### Calculated formation energy and mean nearest-neighbour distance for crystals of four elements

The table lists 12 crystals of four elements together with their formation energy and mean nearest-neighbour distance, as calculated with PET-OMat-S in UPET.

\begin{tabular}{lrr}
\hline
crystal & formation energy (eV/atom) & mean nearest-neighbour distance (Å) \\
\hline
NbW2Si3Ge3 (I4mm) & -0.178 & 2.671 \\
Al3Ga3Sb4As2 (Pc) & -0.202 & 2.586 \\
Al2Ga3SbAs4 (R3m) & -0.325 & 2.503 \\
NiPt2RuGe4 (Pm) & -0.361 & 2.476 \\
Al4NiCu2Rh (Pmm2) & -0.539 & 2.539 \\
Zn4Te2SeS (P3m1) & -0.565 & 2.493 \\
Li2La2GaSi2 (Cmc2\_1) & -0.578 & 2.750 \\
ZnCd3Se2S2 (Cmm2) & -0.653 & 2.492 \\
Ti4ZnGeC2 (P-6m2) & -0.718 & 2.290 \\
Y2ScInN4 (P2/m) & -1.289 & 2.354 \\
Cs2InAgCl6 (Fm-3m) & -1.561 & 2.829 \\
Rb2LuTlCl6 (P4/mmm) & -1.946 & 2.855 \\
\hline
\end{tabular}

The formation energy and the mean nearest-neighbour distance don't seem to be connected in any clear way here.